Results for crystals of space group Cmmm: mean nearest-neighbour distance and formation energy

This table summarises the mean nearest-neighbour distance and formation energy of 15 crystals of space group Cmmm. Each value comes from an LDA calculation run in VASP.

| crystal | mean nearest-neighbour distance (Å) | formation energy (eV/atom) |
|---|---|---|
| CoRh | 2.49 | 0.31 |
| Hf2NbWO8 | 2.01 | −3.15 |
| SrZr2PbO6 | 2.18 | −3.26 |
| YNi2Pt3 | 2.57 | −0.62 |
| ZnPbF4 | 2.07 | −2.42 |
| Sc7InN8 | 2.20 | −2.02 |
| TiMo | 2.61 | −0.12 |
| MgZnF4 | 1.96 | −3.16 |
| W3MoO12 | 1.89 | −2.41 |
| AgAuSb2 | 2.91 | 0.23 |
| VMnO4 | 1.87 | −2.40 |
| Ni2CuRh | 2.50 | 0.05 |
| NbRuO4 | 1.98 | −2.23 |
| Al4Ni3Cu | 2.47 | −0.60 |
| ZrHfCo4Ge4 | 2.39 | −0.56 |

The mean nearest-neighbour distance ranges from 1.87 Å for VMnO4 to 2.91 Å for AgAuSb2. As a rule, though not in every case, the formation energy is higher where the mean nearest-neighbour distance is larger. Compare SrZr2PbO6 with VMnO4: the former has the larger mean nearest-neighbour distance, at 2.18 Å against 1.87 Å, but its formation energy of −3.26 eV/atom is lower than the −2.40 eV/atom of VMnO4.